### Formation energy and mean nearest-neighbour distance for a set of crystals that contain aluminium

Listed here are 13 crystals that contain aluminium with their formation energy and mean nearest-neighbour distance, each obtained from an r2SCAN calculation in the unnamed plane-wave code.

| crystal | formation energy (eV/atom) | mean nearest-neighbour distance (Å) |
|---|---|---|
| Al2GaIn (Pm) | 0.160 | 2.79 |
| Al3Cu3Ag (R3m) | 0.038 | 2.61 |
| TaAl3 (P4/mmm) | -0.124 | 2.78 |
| Al5Co (I4/mcm) | -0.240 | 2.49 |
| ScAlIn4As2N4 (P3m1) | -0.312 | 2.22 |
| Al8Ag3Au4Pt (P1) | -0.342 | 2.59 |
| Al2Ga2SbN3 (Amm2) | -0.372 | 1.99 |
| Al3Ga2InAs6 (Pm) | -0.520 | 2.46 |
| Al3GaCd4As4S4 (R3m) | -0.731 | 2.40 |
| ScAlAu (P6_3mc) | -0.808 | 2.69 |
| ScAl2InN4 (Pmmm) | -0.999 | 2.16 |
| YAl2N3 (Cmcm) | -1.262 | 1.98 |
| AlGa3O6 (Cm) | -2.389 | 1.83 |

Ranked by formation energy, Al2GaIn stands at the top with 0.160 eV/atom and AlGa3O6 at the bottom with -2.389 eV/atom. Looking across the table, mean nearest-neighbour distance and formation energy tend to rise together, although the trend is not strict. The trend does not hold for ScAlAu and ScAlIn4As2N4. Although ScAlAu has the larger mean nearest-neighbour distance (2.69 Å against 2.22 Å), its formation energy is lower: -0.808 eV/atom against -0.312 eV/atom.